The table covers 8 crystals of two elements. Their band gaps were obtained from calculations with MS2 in GPAW 26.7.0. Geometries were taken from a prior relaxation with PBE+D3(BJ). The mean atomic mass is not a result of the calculations. It follows from the formula.

<table>
<tr><th>crystal</th><th>structure</th><th>mean atomic mass (u)</th><th>band gap (eV)</th></tr>
<tr><td>MoTe2</td><td>P2_1/m</td><td>117.05</td><td>0.00</td></tr>
<tr><td>TaS2</td><td>R-3m</td><td>81.69</td><td>0.00</td></tr>
<tr><td>TiTe2</td><td>CdI2 type</td><td>101.02</td><td>0.00</td></tr>
<tr><td>MoS2</td><td>R-3m</td><td>53.36</td><td>0.00</td></tr>
<tr><td>InTe</td><td>P6_3/mmc</td><td>121.21</td><td>0.45</td></tr>
<tr><td>SnSe2</td><td>CdI2 type</td><td>92.22</td><td>0.62</td></tr>
<tr><td>InSe</td><td>P6_3/mmc</td><td>96.90</td><td>0.73</td></tr>
<tr><td>InS</td><td>P6_3/mmc</td><td>73.44</td><td>1.15</td></tr>
</table>

Sorting by band gap leaves the mean atomic mass without a recognizable pattern.